**Table of density and mean nearest-neighbour distance for crystals that contain tantalum**

Calculated with MACE-MPA-0 in MACE, the density and mean nearest-neighbour distance of 14 crystals that contain tantalum are collected in the table below.

```
crystal               density (g/cm³)  mean nearest-neighbour distance (Å)
Ta3Ga (Pm-3n)                  15.211                                 2.63
TaN (I4_1md)                   14.880                                 2.23
Ta2NbSb (Ama2)                 12.877                                 2.72
Ta3AlC4 (C2/m)                 11.726                                 2.19
ZrTaC2 (R-3m)                  10.235                                 2.27
TaCrAlC (P-3m1)                 8.674                                 2.23
LiTa2AgO6 (R-3)                 8.060                                 2.05
Sr2CaTa3O9 (P4/mmm)             7.531                                 2.19
TaCrO4 (I4_1md)                 7.293                                 1.98
NaTaO3 (P4/mbm)                 6.805                                 2.11
TaCrO4 (Pmn2_1)                 6.744                                 1.94
Sr2TiTaO6 (I4/m)                6.458                                 2.14
Sr3LaTaAl3O12 (Amm2)            6.008                                 2.06
LiTaGeO5 (C2/c)                 5.424                                 1.85
```

With 15.211 g/cm³, Ta3Ga has the highest density listed, while LiTaGeO5 has the lowest at 5.424 g/cm³. Mean nearest-neighbour distance and density tend to rise together here: a higher density mostly comes with a larger mean nearest-neighbour distance. Not every pair follows this. For LiTa2AgO6, the density is higher than for Sr2TiTaO6 (8.060 g/cm³ against 6.458 g/cm³), but the mean nearest-neighbour distance is smaller (2.05 Å against 2.14 Å). Averaged over the 8 crystals that contain oxygen, the density is 6.790 g/cm³. For the rest it is 12.267 g/cm³.